## Crystals of space group P31m that contain carbon: density, lattice parameter a and band gap

We calculated the density, lattice parameter a and band gap of 11 crystals of space group P31m that contain carbon with r2SCAN in the unnamed code, and the table summarizes the results. The mean atomic mass in the table is not a result of the calculations. It follows directly from the formula. These results do not establish that every crystal listed can be made. Some exist only as computed structures.

| crystal | density (g/cm³) | a (Å) | band gap (eV) | mean atomic mass (u) |
|---|---|---|---|---|
| Si6Ge5C | 3.97 | 6.5080 | 0.36 | 45 |
| Si2SnC | 4.46 | 6.2829 | 0.55 | 47 |
| SiSn5C6 | 6.43 | 6.0280 | 1.73 | 58 |
| Si2GePb3C6 | 7.92 | 5.9110 | 0.78 | 69 |
| Hf5NbC3 | 11.78 | 5.6316 | 0.00 | 113 |
| Si6GeC5 | 3.54 | 5.5572 | 1.86 | 25 |
| Ta5NbC3 | 13.77 | 5.3943 | 0.00 | 115 |
| Ti5NbC3 | 5.09 | 5.3071 | 0.00 | 41 |
| Hf3W3C5N | 14.09 | 5.2423 | 0.00 | 97 |
| HfWCN | 14.42 | 5.1739 | 0.00 | 97 |
| NbV5C3 | 6.23 | 5.0669 | 0.00 | 43 |

Si6Ge5C has the largest lattice parameter a in the table (6.5080 Å), and NbV5C3 the smallest (5.0669 Å). Crystals with a larger band gap mostly have a larger lattice parameter a as well, though this is a tendency and not a strict rule. The trend does not hold for Si6GeC5 and Si6Ge5C. The band gap is 1.86 eV for Si6GeC5 and 0.36 eV for Si6Ge5C, while the lattice parameter a is 5.5572 Å and 6.5080 Å respectively, so the lattice parameter a of Si6GeC5 is smaller. If we separate out the 5 crystals that contain silicon, their mean lattice parameter a comes to 6.0574 Å, against 5.3027 Å for the rest.